The following table summarizes the density, mean nearest-neighbour distance and net spin moment per atom calculated for 14 crystals that contain titanium, where every calculation used PBE in VASP.

| crystal | density (g/cm³) | mean nearest-neighbour distance (Å) | net moment per atom (μB) |
|---|---|---|---|
| KTiSO (Pmm2) | 2.50 | 2.24 | 0.25 |
| TiZnH6 (Imma) | 2.68 | 1.40 | 0.08 |
| TiTe (zinc blende) | 4.49 | 2.76 | 1.00 |
| Na2Ti2Sb2O (I4/mmm) | 4.59 | 2.60 | 0.06 |
| KTi2TaO6 (P4mm) | 4.78 | 2.00 | 0.16 |
| YTiAl2O6 (P4/mmm) | 4.81 | 1.99 | 0.10 |
| Ti7Al4Cu3 (P4mm) | 4.87 | 2.76 | 0.02 |
| Ti2FeCoO6 (R3) | 4.88 | 1.92 | 0.70 |
| ZrTiCo2O6 (R3) | 5.31 | 1.99 | 0.60 |
| La3TiO6 (Pm) | 6.03 | 2.19 | 0.10 |
| Ba2Ti2Co2As4O (I4/mmm) | 6.05 | 2.51 | 0.11 |
| Ti2CoCu (P4/nmm) | 6.47 | 2.56 | 0.27 |
| TiCr2Mo3N6 (P-31m) | 7.67 | 2.10 | 0.18 |
| Hf2TiNbO8 (P-42m) | 8.01 | 1.97 | 0.08 |

The largest net spin moment per atom in the table is found for TiTe, at 1.00 μB, and the smallest for Ti7Al4Cu3, at 0.02 μB. In this set of crystals, knowing the mean nearest-neighbour distance gives little indication of the net spin moment per atom. The mean nearest-neighbour distance of ZrTiCo2O6 (1.99 Å) is close to that of Hf2TiNbO8 (1.97 Å), yet the two differ markedly in net spin moment per atom, with 0.60 μB against 0.08 μB.